# Density and volume per atom of crystals that contain tin

The calculations cover 19 crystals that contain tin. They were run with CHGNet 0.3.0 in the chgnet package. The table collects the resulting density and volume per atom. The column for mean atomic mass comes from the chemical formula alone.

| crystal | mean atomic mass (u) | density (g/cm³) | volume per atom (Å³) |
|---|---|---|---|
| Si3SnO8 (Pmmm) | 27.58 | 5.010 | 9.142 |
| SiGe2SnO8 (P-1) | 35.00 | 5.854 | 9.928 |
| SnSiO4 (P-42_1m) | 35.13 | 5.750 | 10.146 |
| V3SnO8 (Immm) | 33.29 | 5.084 | 10.875 |
| SnO2 (Pa-3) | 50.24 | 7.227 | 11.543 |
| SnO2 (Pbcn) | 50.24 | 6.736 | 12.385 |
| HfTiSn2O6 (P4/mmm) | 55.98 | 7.008 | 13.264 |
| CuSnF6 (R-3) | 37.03 | 4.413 | 13.934 |
| CoSnPF (P4/mmm) | 56.90 | 5.535 | 17.073 |
| Si3SnO8 (P3) | 27.58 | 2.536 | 18.062 |
| Li3Ag3Sn2 (R3m) | 72.73 | 6.579 | 18.356 |
| Tl2SnF6 (P-3m1) | 71.27 | 6.336 | 18.680 |
| MnCu2SnS4 (I-4) | 53.62 | 4.329 | 20.571 |
| Mg6CuSn (Amm2) | 41.01 | 3.198 | 21.295 |
| Ta3SnS6 (P6_3/mcm) | 85.39 | 6.645 | 21.339 |
| CdCu2SnS4 (I-42m) | 60.81 | 4.646 | 21.732 |
| SrGaSnH (P3m1) | 69.27 | 5.099 | 22.557 |
| SrLi2SnS4 (I-42m) | 43.56 | 3.202 | 22.586 |
| MnCu2SnSe4 (Amm2) | 77.08 | 5.295 | 24.171 |

Crystals with a larger volume per atom mostly have a higher mean atomic mass as well. This is a tendency, not a strict rule. One exception is SrLi2SnS4 against Li3Ag3Sn2. SrLi2SnS4 has the larger volume per atom (22.586 Å³ against 18.356 Å³). Yet its mean atomic mass is lower: 43.56 u against 72.73 u. The largest volume per atom in the table is that of MnCu2SnSe4. The smallest is that of Si3SnO8 (Pmmm).

The calculations treat all these crystals alike. They do not reveal whether each can be made. Some exist only on paper.